## Maximum zone-centre phonon frequency without LO shift, elastic constant C11 and elastic constant C12 across crystals that contain strontium

Table of maximum zone-centre phonon frequency without LO shift, elastic constant C11 and elastic constant C12 for 14 crystals that contain strontium. The calculations were done in SevenNet 0.13.0 with SevenNet-0.

\begin{tabular}{lrrrr}
\hline
crystal & structure & max. phonon at Γ, no LO shift (cm⁻¹) & C11 (GPa) & C12 (GPa) \\
\hline
SrZrAl2O6 & P4/mmm & 846 & 337 & 149.37 \\
Sr2TiPbO6 & Fm-3m & 772 & 231 & 74.90 \\
SrZrTi2O6 & P4/mmm & 737 & 284 & 118.11 \\
SrZrRu2O6 & Fm-3m & 710 & 270 & 167.96 \\
Sr2TaSnO6 & P4/mmm & 613 & 284 & 58.70 \\
Sr2ZrMnO6 & P4/mmm & 599 & 261 & 75.30 \\
SrCeO3 & P3m1 & 514 & 129 & 148.11 \\
Sr2ZrHfS6 & P-3m1 & 373 & 56 & 31.89 \\
SrPbF4 & R-3m & 288 & 99 & 43.60 \\
SrCa6Si & P4/mmm & 174 & 21 & 13.80 \\
SrCa6Ge & P4/mmm & 169 & 21 & 17.19 \\
SrCa6Sn & P4/mmm & 162 & 24 & 16.44 \\
SrCdCuPd & F-43m & 134 & 78 & 53.16 \\
Rb2Ba3Sr3 & R3m & 106 & 31 & 13.55 \\
\hline
\end{tabular}

Elastic constant C12 and elastic constant C11 tend to go up together here: where the elastic constant C12 is higher, the elastic constant C11 is mostly higher as well. Not every pair follows it. For SrCeO3 the elastic constant C12 is 148.11 GPa and for Sr2TaSnO6 it is 58.70 GPa, but the elastic constant C11 of SrCeO3 (129 GPa) is lower than that of Sr2TaSnO6 (284 GPa).

The elastic constant C12 shows no steady trend down the group: SrCa6Si 13.80 GPa, SrCa6Ge 17.19 GPa, SrCa6Sn 16.44 GPa. The elastic constant C12 of SrZrRu2O6 is highest in the table at 167.96 GPa, while that of Rb2Ba3Sr3 is lowest at 13.55 GPa.

Whether all of these crystals can be made is not something these calculations tell us, and some of them exist only on paper.